Crystals that contain bismuth: band gap and effective electron mass

I used VASP 6.6.1 with r2SCAN to calculate the band gap and effective electron mass of 6 crystals that contain bismuth, and the table lists the results. The structures used here had previously been relaxed with LDA.

\begin{tabular}{lrr}
\hline
crystal & band gap (eV) & electron mass (mₑ) \\
\hline
YGaBiN3 (P3m1) & 0.774 & 0.18 \\
BiSeI (Pnma) & 1.810 & 0.28 \\
BiSeBr (Pnma) & 1.826 & 0.30 \\
BiSeCl (Pnma) & 1.945 & 0.33 \\
LuAl2BiO6 (P4/mmm) & 3.131 & 0.36 \\
LaScAlBiO6 (R3) & 3.414 & 0.48 \\
\hline
\end{tabular}

Every crystal holds the same rank in band gap as in effective electron mass. The band gap decreases steadily along BiSeCl 1.945 eV, BiSeBr 1.826 eV, BiSeI 1.810 eV, where only one element changes, descending one group.